**Crystals that contain fluorine: elastic constant C12, formation energy, elastic constant C13 and elastic constant C11**

The table below lists the elastic constant C12, formation energy, elastic constant C13 and elastic constant C11 of 12 crystals that contain fluorine, all calculated with PET-MAD-S 1.6+D3(BJ) in UPET 0.3.1.

| crystal | structure | C12 (GPa) | formation energy (eV/atom) | C13 (GPa) | C11 (GPa) |
|---|---|---|---|---|---|
| Na4SrSe2F2 | P4/mmm | 19.59 | -1.99 | 1.75 | 66 |
| Rb2CdCl2F2 | P4/mmm | 23.11 | -2.39 | 2.90 | 60 |
| Rb4SrSe2F2 | P4/mmm | 18.79 | -1.81 | 5.32 | 25 |
| Rb2BaZnF6 | P4/mmm | 17.57 | -3.13 | 15.59 | 96 |
| CsRbTiF6 | P3m1 | 24.93 | -3.59 | 17.17 | 62 |
| La2SeCl2F2 | R-3m | 61.91 | -3.40 | 21.07 | 127 |
| NaYF4 | R-3m | 47.30 | -4.00 | 27.80 | 147 |
| Ba2SnPbF8 | P4mm | -0.65 | -3.39 | 29.92 | 108 |
| LiBiF4 | R-3m | 68.27 | -2.68 | 32.77 | 114 |
| NaAsF4 | R-3m | 72.06 | -2.32 | 47.35 | 106 |
| Rb2MgZnF6 | P4/mmm | 50.29 | -3.24 | 51.09 | 139 |
| LuAgPF | R3m | 90.29 | -1.74 | 58.25 | 160 |

There is a general tendency for the elastic constant C13 to be higher in crystals whose elastic constant C11 is higher. Exceptions exist. Take La2SeCl2F2: its elastic constant C11, 127 GPa, is higher than that of NaAsF4, 106 GPa. Yet its elastic constant C13, 21.07 GPa, is lower than that of NaAsF4, 47.35 GPa.